Computed mean nearest-neighbour distance and effective hole mass, crystals that contain germanium

The table below gives calculated mean nearest-neighbour distance and effective hole mass for 16 crystals that contain germanium, obtained with r2SCAN+rVV10 as implemented in the unnamed code.

| crystal | structure | mean nearest-neighbour distance (Å) | hole mass (mₑ) |
|---|---|---|---|
| GeBi3SbTe7 | P3m1 | 3.04 | 0.14 |
| GeBiSbTe4 | R-3m | 3.00 | 0.13 |
| ScGe2SbTe5 | P3m1 | 2.92 | 0.11 |
| Sc2Ge2Te5 | P-3m1 | 2.90 | 0.62 |
| GeBiSb3Se7 | P3m1 | 2.82 | 0.21 |
| GeSnPb6Se8 | Cm | 2.70 | 0.52 |
| Zr3TiNi4Ge4 | P-43m | 2.48 | 0.60 |
| Ge2SeS | P2_1/c | 2.46 | 0.99 |
| Mg2SiGeAs4 | I-4 | 2.43 | 0.25 |
| GeS | Pnma | 2.42 | 1.02 |
| GeS2 | P6_222 | 2.23 | 1.25 |
| BaGeO3 | R32 | 2.05 | 2.02 |
| PbGeO3 | R32 | 2.02 | 0.72 |
| HfGeSn2O8 | Pmm2 | 1.97 | 1.71 |
| MgGe5O6 | Pmm2 | 1.95 | 0.91 |
| Zn2GeSnO6 | R3 | 1.94 | 2.20 |

The values of mean nearest-neighbour distance span from 1.94 Å (Zn2GeSnO6) up to 3.04 Å (GeBi3SbTe7). There is a broad tendency for a larger effective hole mass to go with a smaller mean nearest-neighbour distance. Sc2Ge2Te5 and Mg2SiGeAs4 go against this tendency. The effective hole mass of Sc2Ge2Te5 is larger (0.62 mₑ compared with 0.25 mₑ), but its mean nearest-neighbour distance, at 2.90 Å, is larger than the 2.43 Å of Mg2SiGeAs4. The same holds for GeS compared with PbGeO3: although the effective hole mass of GeS (1.02 mₑ) is larger than that of PbGeO3 (0.72 mₑ), the mean nearest-neighbour distance of GeS is larger, at 2.42 Å against 2.02 Å. The calculations say nothing about whether all of these crystals can be made. Some have only ever been proposed in theory.